Exercise: density and volume per atom for a set of crystals that contain oxygen

We calculated the density and volume per atom for 18 crystals that contain oxygen with PET-MAD-S 1.6 in UPET 0.3.1. The results are given in the table. Only the mean atomic mass was independent of the calculations, being fixed by the formula of each crystal.

| crystal | structure | density (g/cm³) | mean atomic mass (u) | volume per atom (Å³) |
|---|---|---|---|---|
| PbSO3 | P2_1/m | 6.5 | 57 | 14.77 |
| Ni3Sn2O2 | R-3m | 7.3 | 64 | 14.48 |
| Sr2CaHf2O7 | I4mm | 6.6 | 57 | 14.38 |
| W3MoO12 | Amm2 | 6.2 | 52 | 13.99 |
| Ir2WMoO10 | Cm | 7.5 | 59 | 12.97 |
| TaVO5 | Pmn2_1 | 5.7 | 45 | 12.97 |
| Hf2WMoO10 | Pm | 7.3 | 57 | 12.92 |
| CdMoSnO6 | P312 | 6.2 | 47 | 12.69 |
| Ta3VO10 | Pmm2 | 7.4 | 54 | 12.07 |
| Lu2ZnO4 | I4/mmm | 9.6 | 68 | 11.83 |
| Zr2GeSnO8 | Cmm2 | 5.9 | 42 | 11.73 |
| NaWO3 | cubic perovskite | 7.2 | 51 | 11.69 |
| MgTi2O5 | Cmcm | 3.6 | 25 | 11.38 |
| ZrHfO4 | Pban | 8.2 | 56 | 11.21 |
| MoS2O9 | P4/mmm | 3.8 | 25 | 11.08 |
| LuAlO3 | R3c | 8.3 | 50 | 10.04 |
| ScAlO3 | Pnma | 4.3 | 24 | 9.30 |
| SiGeO4 | P-42_1m | 5.3 | 27 | 8.54 |

On the whole, the mean atomic mass was higher where the volume per atom was larger. For W3MoO12 compared with Lu2ZnO4, the tendency was reversed. The volume per atom was 13.99 Å³ against 11.83 Å³, while the mean atomic mass was 52 u against 68 u, so W3MoO12 had the larger volume per atom and still the lower mean atomic mass.